The values in the table were obtained from PET-OMAD-S calculations in UPET 0.3.1 and cover the lattice thermal conductivity at 300 K and lattice parameter a of 6 crystals of space group P-43m that contain tellurium.

```
crystal   lattice thermal conductivity at 300 K (W/(m K))  a (Å)
ZnHg3Te4                                                1   6.41
Zn3HgTe4                                                3   6.18
Cd4Te3S                                                 3   6.33
Cd4TeS3                                                 6   5.99
Be4Te3S                                                38   5.43
Be4TeS3                                                47   5.04
```

A higher lattice thermal conductivity at 300 K tended to go with a smaller lattice parameter a in this set.